The formation energy and mean nearest-neighbour distance shown for these 9 crystals that contain iron come from LDA calculations run in the unnamed plane-wave code.

```
crystal,structure,formation energy (eV/atom),mean nearest-neighbour distance (Å)
Sr3ZnFe2O6,P4/mmm,-2.2392,2.0711
Th2FeN3,Immm,-1.6333,2.0913
GaFe2BiO6,R3,-1.5576,1.9437
La2Fe3AuSi4,P-4m2,-0.6650,2.4823
Li4Fe4TeSe3S4,P3m1,-0.5477,2.1916
MnFe5Se6,P-3m1,-0.1935,2.3816
MnFe3,P-6m2,-0.1542,2.3632
MnFe2Ni5Pt4,Pmm2,-0.1322,2.5390
FeCo2Ni,P4/mmm,-0.0108,2.4304
```

As a rule, the formation energy is higher where the mean nearest-neighbour distance is larger, with some exceptions. La2Fe3AuSi4 has a larger mean nearest-neighbour distance than MnFe3 (2.4823 Å against 2.3632 Å). Its formation energy, at −0.6650 eV/atom, is nevertheless lower than the −0.1542 eV/atom of MnFe3. The mean nearest-neighbour distance ranges from 1.9437 Å for GaFe2BiO6 to 2.5390 Å for MnFe2Ni5Pt4. Whether each of these crystals can be made is not settled by such calculations. Some of them exist only on paper.